## Net spin moment per atom, lattice parameter a and density for crystals of space group P3m1

The data set covers 11 crystals of space group P3m1. For each crystal it gives net spin moment per atom, lattice parameter a and density, calculated with rev-vdW-DF2 using VASP.

| crystal | net moment per atom (μB) | a (Å) | density (g/cm³) |
|---|---|---|---|
| CrSbCl | 1.19 | 3.43 | 5.00 |
| CrAsCl | 1.05 | 3.30 | 4.53 |
| CrPCl | 0.67 | 3.45 | 3.46 |
| V2TeS3 | 0.25 | 3.26 | 4.76 |
| VGe2SbTe5 | 0.23 | 4.16 | 6.35 |
| HfVSe2S2 | 0.17 | 3.52 | 5.94 |
| VWTeSe3 | 0.14 | 3.37 | 7.71 |
| VMoSnSe6 | 0.12 | 3.56 | 6.17 |
| PtReSnS6 | 0.09 | 3.54 | 6.47 |
| Ti2Si3Sn2C3 | 0.08 | 3.15 | 4.88 |
| ReWTe2Se2 | 0.04 | 3.41 | 9.57 |

The densities mostly run against the net spin moments per atom. A crystal with a larger net spin moment per atom usually has a lower density. Compare VGe2SbTe5 with Ti2Si3Sn2C3. The net spin moment per atom of VGe2SbTe5, 0.23 μB, is larger than the 0.08 μB of Ti2Si3Sn2C3. The density of VGe2SbTe5, 6.35 g/cm³, is higher than the 4.88 g/cm³ of Ti2Si3Sn2C3. This goes against the tendency. The mean net spin moment per atom is 0.97 μB for the 3 crystals that contain chlorine. For the remaining crystals it is 0.14 μB. The net spin moment per atom ranges from 0.04 μB for ReWTe2Se2 to 1.19 μB for CrSbCl. In CrPCl 0.67 μB, CrAsCl 1.05 μB, CrSbCl 1.19 μB, one element goes down its group of the periodic table. The net spin moment per atom increases steadily along the series.